## Table of maximum atomic spin moment and density of states near the Fermi level for films that contain nickel

Here 13 films that contain nickel are compared by their maximum atomic spin moment and density of states near the Fermi level, each value calculated with PBE as implemented in VASP. All geometries come from an earlier relaxation with PBEsol.

```json
[
  {"crystal": "BeCoNiGe(110)", "crystal structure": "F-43m", "film": "5.8 Å", "max. spin moment of an atom (μB)": 0.00, "DOS within 0.2 eV of the Fermi level (states/eV per atom)": 0.54},
  {"crystal": "Fe2CoNi(110)", "crystal structure": "–", "film": "8 Å, Ni at the surface", "max. spin moment of an atom (μB)": 2.95, "DOS within 0.2 eV of the Fermi level (states/eV per atom)": 0.90},
  {"crystal": "CoNi2CuIr(001)", "crystal structure": "–", "film": "12 Å, Ir at the surface", "max. spin moment of an atom (μB)": 1.66, "DOS within 0.2 eV of the Fermi level (states/eV per atom)": 1.30},
  {"crystal": "CoNiCu(100)", "crystal structure": "Imm2", "film": "6.1 Å", "max. spin moment of an atom (μB)": 1.87, "DOS within 0.2 eV of the Fermi level (states/eV per atom)": 1.26},
  {"crystal": "TlFeNiS2(100)", "crystal structure": "I-4m2", "film": "3.7 Å", "max. spin moment of an atom (μB)": 2.02, "DOS within 0.2 eV of the Fermi level (states/eV per atom)": 0.70},
  {"crystal": "FeCoNi2(110)", "crystal structure": "Pmmm", "film": "4.0 Å", "max. spin moment of an atom (μB)": 2.74, "DOS within 0.2 eV of the Fermi level (states/eV per atom)": 1.01},
  {"crystal": "CoNiPt(010)", "crystal structure": "Imm2", "film": "8.9 Å", "max. spin moment of an atom (μB)": 1.95, "DOS within 0.2 eV of the Fermi level (states/eV per atom)": 1.27},
  {"crystal": "FeNi3(111)", "crystal structure": "Cu3Au type", "film": "8.1 Å", "max. spin moment of an atom (μB)": 2.92, "DOS within 0.2 eV of the Fermi level (states/eV per atom)": 0.83},
  {"crystal": "Fe3Ni5Ru2(101)", "crystal structure": "–", "film": "10 Å, Ru at the surface", "max. spin moment of an atom (μB)": 2.60, "DOS within 0.2 eV of the Fermi level (states/eV per atom)": 1.15},
  {"crystal": "MnFe2Ni2(110)", "crystal structure": "–", "film": "8 Å, Mn at the surface", "max. spin moment of an atom (μB)": 3.53, "DOS within 0.2 eV of the Fermi level (states/eV per atom)": 1.06},
  {"crystal": "CoNi2CuRu(001)", "crystal structure": "–", "film": "12 Å, Ru at the surface", "max. spin moment of an atom (μB)": 1.67, "DOS within 0.2 eV of the Fermi level (states/eV per atom)": 1.28},
  {"crystal": "V2Ni3Si4(111)", "crystal structure": "–", "film": "9 Å, V at the surface", "max. spin moment of an atom (μB)": 1.19, "DOS within 0.2 eV of the Fermi level (states/eV per atom)": 0.62},
  {"crystal": "MnNi2Sn(110)", "crystal structure": "Heusler", "film": "8.4 Å", "max. spin moment of an atom (μB)": 3.78, "DOS within 0.2 eV of the Fermi level (states/eV per atom)": 0.64}
]
```

At the top of the range stands MnNi2Sn(110), with a maximum atomic spin moment of 3.78 μB. At the bottom stands BeCoNiGe(110), with 0.00 μB. If the crystals are sorted by density of states near the Fermi level, the maximum atomic spin moment column does not follow in any clear way. The 6 crystals that contain iron have a mean maximum atomic spin moment of 2.79 μB. The others average 1.73 μB.